Computed minimum direct gap and effective electron mass for a set of crystals that contain cadmium

For 6 crystals that contain cadmium, the minimum direct gap and effective electron mass were calculated with PBEsol+D3(BJ) using Quantum ESPRESSO, and the results are given below. Prior to these calculations, all structures were relaxed with PBEsol. The column for the mean atomic mass is derived from the chemical formula of each crystal.

```
crystal       structure  mean atomic mass (u)  minimum direct gap (eV)  electron mass (mₑ)
CdSe        zinc blende                    96                    0.445               0.045
ZnCd3Se2S2         Cmm2                    78                    0.792               0.087
MgCd3Se2S2         Cmm2                    73                    1.152               0.124
BeCd3Se2S2         Cmm2                    71                    1.262               0.137
CaCd2P2           P-3m1                    65                    0.850               0.107
CdAl2O4          spinel                    33                    2.711               0.301
```

The effective electron mass ranges from 0.045 mₑ for CdSe to 0.301 mₑ for CdAl2O4. Without a single exception, the ranking by minimum direct gap matches the ranking by effective electron mass.